### Results for crystals that contain silver: density and mean nearest-neighbour distance

Calculated quantities: density and mean nearest-neighbour distance. Set: 17 crystals that contain silver. Method: PBE. Program: GPAW. Unlike the other quantities, the mean atomic mass requires no calculation of the crystal. It is fixed by the formula. As usual for PBE, volumes are expected to be slightly larger, and densities slightly lower, than measured values.

| crystal | density (g/cm³) | mean atomic mass (u) | mean nearest-neighbour distance (Å) |
|---|---|---|---|
| La2AgAu4Pb (R-3m) | 11.948 | 173 | 3.0711 |
| In2Ag (P6/mmm) | 7.801 | 113 | 3.0240 |
| AgTe2Se (I4/mmm) | 7.000 | 111 | 2.9114 |
| CaAgAs (P-62m) | 5.647 | 74 | 2.8491 |
| Ag2BrCl (Fd-3m) | 5.856 | 83 | 2.8461 |
| GaCuAg5Sn (Pmm2) | 9.287 | 99 | 2.8399 |
| AgPt (P4/mmm) | 15.218 | 151 | 2.7906 |
| NaScAg2As2 (P-62m) | 5.965 | 72 | 2.7559 |
| ScAgSe2 (P4/mmm) | 6.000 | 78 | 2.7532 |
| LiAlAg2 (Heusler) | 6.481 | 62 | 2.7490 |
| AgW (Pmma) | 14.586 | 146 | 2.7138 |
| GaAgTeSe (Fmmm) | 6.423 | 96 | 2.6756 |
| NiAg2Sn (Pm) | 9.349 | 98 | 2.6679 |
| Al3NiAgIr (P4mm) | 8.561 | 73 | 2.5888 |
| Al2CoAg (P4/mmm) | 6.454 | 55 | 2.5736 |
| CuAgAs2Te2 (Pmn2_1) | 5.784 | 96 | 2.5335 |
| RbAgAu6S4 (Cm) | 7.452 | 125 | 2.4553 |

Density ranges from 5.647 g/cm³ for CaAgAs to 15.218 g/cm³ for AgPt. The data show a tendency for a higher mean atomic mass to go with a higher density.

The tendency does not hold for CuAgAs2Te2 compared with LiAlAg2. Although the mean atomic mass of CuAgAs2Te2 is higher (96 u against 62 u), its density, 5.784 g/cm³, is lower than the 6.481 g/cm³ of LiAlAg2. CuAgAs2Te2 has the heavier atoms, yet the lower density. This follows from its volume per atom of 27.581 Å³, compared with 15.992 Å³ for LiAlAg2: the gain in volume exceeds the gain in mass. Mean density: 5.799 g/cm³ for the 3 crystals that contain arsenic, 8.744 g/cm³ for the remaining crystals.